## Computed density of states near the Fermi level, mean nearest-neighbour distance and density for crystals of two elements

The table lists the density of states near the Fermi level, mean nearest-neighbour distance and density of 11 crystals of two elements, calculated with r2SCAN in GPAW.

```
crystal,structure,DOS within 0.2 eV of the Fermi level (states/eV per atom),mean nearest-neighbour distance (Å),density (g/cm³)
In2S,Pn-3m,1.0,2.78,3.29
Ge5C3,P3m1,0.3,2.00,5.30
GeC,P3m1,0.2,1.98,5.88
Zn6Mo,Fm-3m,0.6,2.70,7.32
Cu3Ge,Cu3Au type,0.3,2.60,8.79
Hf3As4,C2/m,0.2,2.66,8.88
ZnPd,CsCl type,0.4,2.63,10.15
WB2,P6_3/mmc,0.1,1.93,12.46
BaPt2,cubic Laves,0.5,3.00,13.54
ZnIr,CsCl type,0.8,2.60,15.74
ScIr3,Cu3Au type,1.0,2.77,17.10
```

Where the density of states near the Fermi level is higher, the mean nearest-neighbour distance is mostly larger too. ZnIr departs from this tendency: its density of states near the Fermi level is higher than that of Hf3As4 (0.8 states/eV per atom against 0.2 states/eV per atom), yet its mean nearest-neighbour distance is smaller (2.60 Å against 2.66 Å). Among the 3 crystals that contain germanium, the mean density of states near the Fermi level is 0.3 states/eV per atom, against 0.6 states/eV per atom for all other entries.